In this table you will find 8 crystals of space group Pm. I computed their formation energy and volume per atom with r2SCAN, running VASP 6.6.1.

```
crystal       formation energy (eV/atom)  volume per atom (Å³)
YScAl4N6                           −1.47                10.595
TaNbW2C2N2                         −0.76                10.662
FeNi2Pt                            −0.20                12.256
CoNi3SiGe3                         −0.29                12.814
PdPt2RuSi4                         −0.68                14.658
Ni3Au3Sn2                           0.00                15.837
Sb2As2Te3Se3                        0.05                27.978
Al3In5Sb5P3                        −0.28                29.180
```

If we sort the table by volume per atom, YScAl4N6 comes at one end with 10.595 Å³ and Al3In5Sb5P3 at the other with 29.180 Å³. If I compare two crystals from the table, the one with the larger volume per atom more often than not has the higher formation energy. Not every pair fits. For PdPt2RuSi4 and FeNi2Pt the volume per atom is 14.658 Å³ and 12.256 Å³, the formation energy −0.68 eV/atom and −0.20 eV/atom, so PdPt2RuSi4 has the lower formation energy in spite of its larger volume per atom. I would single out YScAl4N6 and TaNbW2C2N2: close in volume per atom (10.595 Å³, 10.662 Å³), clearly apart in formation energy (−1.47 eV/atom, −0.76 eV/atom).